For 12 oxygen-doped crystals that contain nitrogen, the change in volume per atom and distance to the site's neighbours were calculated with PBEsol, using VASP 6.6.1. The results are given in the following table.

```
crystal     crystal structure                                                               defect  change in volume (%)  mean distance to neighbours (Å)
HfTi3N4                  R-3m                                            O-doped, cell of 32 atoms                   0.1                             2.24
Si2GeN4                  Imma                                            O-doped, cell of 28 atoms                   1.0                             2.02
Sr2IN                    R-3m                                            O-doped, cell of 28 atoms                  −1.0                             2.67
MoN                  P6_3/mmc                                            O-doped, cell of 32 atoms                   0.3                             2.21
GaAl3N4                    Pm                                            O-doped, cell of 32 atoms                   0.9                             1.98
YSc2N3                   P2/m                                            O-doped, cell of 24 atoms                  −0.4                             2.33
Al2Ga3InN6               P3m1                                            O-doped, cell of 36 atoms                   0.9                             2.09
Ti4BS2N                 P-3m1                                            O-doped, cell of 32 atoms                   0.3                             2.16
WMoN2                    Pmm2                                            O-doped, cell of 32 atoms                   0.6                             2.27
GaInAsN                  P3m1  O-doped, +2.4% biaxial strain in the (0001) plane, cell of 36 atoms                   0.0                             2.31
Ga2PN                    P3m1                                            O-doped, cell of 32 atoms                   1.2                             2.15
Cu3N                ReO3 type                                            O-doped, cell of 32 atoms                   0.3                             1.92
```

Of all entries, O-doped Sr2IN has the largest distance to the site's neighbours (2.67 Å) and O-doped Cu3N the smallest (1.92 Å). A larger change in volume per atom mostly goes together with a smaller distance to the site's neighbours in this table.

One departure from this concerns O-doped Ga2PN and O-doped Cu3N. Although the change in volume per atom of O-doped Ga2PN is larger, at 1.2 % against 0.3 %, its distance to the site's neighbours is larger, at 2.15 Å against 1.92 Å. O-doped WMoN2 and O-doped MoN form a further pair that does not follow the tendency. For O-doped WMoN2 the change in volume per atom is 0.6 % and for O-doped MoN it is 0.3 %, so the change in volume per atom of O-doped WMoN2 is larger. The distance to the site's neighbours of O-doped WMoN2, 2.27 Å, is still larger than that of O-doped MoN, 2.21 Å.